**Longitudinal speed of sound and shear modulus of crystals of two elements**

Using SIESTA with LDA, longitudinal speed of sound and shear modulus were calculated for 11 crystals of two elements. The table gives the results.

| crystal | structure | longitudinal speed of sound (km/s) | shear modulus (GPa) |
|---|---|---|---|
| Nb3Ag | Fm-3m | 5.10 | 39 |
| SiC | P6_3mc | 12.21 | 193 |
| WN | NiAs type | 5.92 | 127 |
| ZrS | WC type | 7.00 | 99 |
| Li2Y | cubic Laves | 4.07 | 10 |
| Au3Pd | P-6m2 | 3.70 | 37 |
| YSe | zinc blende | 3.86 | 6 |
| Mg2Pd | antifluorite | 4.63 | 21 |
| AlAs | zinc blende | 5.86 | 41 |
| ZrO2 | P2_1/c | 6.96 | 94 |
| Na3Sb | P6_3/mmc | 3.83 | 14 |

At 12.21 km/s, the longitudinal speed of sound of SiC is the highest in the set, while Au3Pd sits at the bottom with 3.70 km/s. A higher shear modulus tends to come with a higher longitudinal speed of sound in this set. Au3Pd and Li2Y go against this: Au3Pd has the higher shear modulus (37 GPa against 10 GPa), yet its longitudinal speed of sound is lower, 3.70 km/s against 4.07 km/s.